**Table of surface energy and mean nearest-neighbour distance for films with (10-11) faces**

The surface energy and mean nearest-neighbour distance of 14 films with (10-11) faces were calculated with SevenNet-0, using SevenNet 0.13.0, and are collected in the table.

| crystal | crystal structure | film | surface energy (J/m²) | mean nearest-neighbour distance (Å) |
|---|---|---|---|---|
| CaSi2(10-11) | R-3m | 19.4 Å | 0.7 | 2.63 |
| LaCu2(10-11) | P6/mmm | 13.2 Å | 0.7 | 2.66 |
| In2O3(10-11) | R-3c | 4.6 Å | 1.0 | 2.08 |
| Ta2VN3(10-11) | P-62m | 9.6 Å | 1.2 | 1.96 |
| CaZn2Sb2(10-11) | P-3m1 | 10.4 Å | 0.3 | 2.77 |
| Bi(10-11) | R-3m | 11.3 Å | 0.2 | 3.08 |
| CaSnO3(10-11) | R-3 | 4.5 Å | 0.9 | 2.13 |
| Ta6Nb(10-11) | R-3 | 8.2 Å | 2.6 | 2.75 |
| TiB2(10-11) | P6/mmm | 12.1 Å | 2.5 | 1.93 |
| BaCd2P2(10-11) | P-3m1 | 10.3 Å | 0.3 | 2.76 |
| Al4Cd(10-11) | R-3m | 7.5 Å | 0.5 | 2.78 |
| AlCu4(10-11) | R-3m | 6.8 Å | 1.3 | 2.48 |
| Hf2CN4(10-11) | P-3m1 | 8.5 Å | 0.8 | 1.71 |
| La2O3(10-11) | P-3m1 | 8.9 Å | 0.8 | 2.31 |

There is a general tendency for the mean nearest-neighbour distance to decrease as the surface energy increases. Compare Ta6Nb(10-11) with Hf2CN4(10-11): the surface energy is 2.6 J/m² and 0.8 J/m² respectively, so Ta6Nb(10-11) has the higher surface energy, yet its mean nearest-neighbour distance is larger (2.75 Å against 1.71 Å). The surface energy ranges from 0.2 J/m² for Bi(10-11) to 2.6 J/m² for Ta6Nb(10-11).